**Calculated mean nearest-neighbour distance and minimum direct gap of films with (100) faces**

For 12 films with (100) faces, we calculated the mean nearest-neighbour distance and minimum direct gap with LDA as implemented in Quantum ESPRESSO.

```
crystal,crystal structure,film,mean nearest-neighbour distance (Å),minimum direct gap (eV)
Ga3AsP2(100),I-4m2,3.9 Å,2.29,1.64
AlGaO3(100),C2/m,11.5 Å,1.83,3.26
GaAlP2(100),P-4m2,17.3 Å,2.33,1.45
Sc2SeS2(100),I-4m2,7.6 Å,2.46,0.45
Li2HfO3(100),C2/m,18.7 Å,1.97,4.65
SiO2(100),P4_12_12,4.9 Å,1.62,5.87
ZrTiO4(100),I-4m2,3.9 Å,1.88,3.94
Pb5SeS4(100),I4/mmm,4.2 Å,2.69,1.75
GaIn2P3(100),Imm2,8.0 Å,2.38,1.27
Cd2SeS(100),Pmn2_1,4.2 Å,2.45,2.15
HfTiO4(100),P-42_1m,7.0 Å,1.89,2.76
SnPb4Se5(100),I4/mmm,8.5 Å,2.81,0.75
```

Across the table, the mean nearest-neighbour distance spans from 1.62 Å for SiO2(100) up to 2.81 Å for SnPb4Se5(100). In most cases, the crystals with the larger minimum direct gap have the smaller mean nearest-neighbour distance. Pb5SeS4(100) and GaIn2P3(100) run against this tendency. Pb5SeS4(100) has the larger minimum direct gap of the two (1.75 eV against 1.27 eV), yet its mean nearest-neighbour distance is larger (2.69 Å against 2.38 Å). A further exception is found for Li2HfO3(100) relative to AlGaO3(100). Its minimum direct gap of 4.65 eV is larger than the value of 3.26 eV for AlGaO3(100). Its mean nearest-neighbour distance, however, is larger, at 1.97 Å compared with 1.83 Å.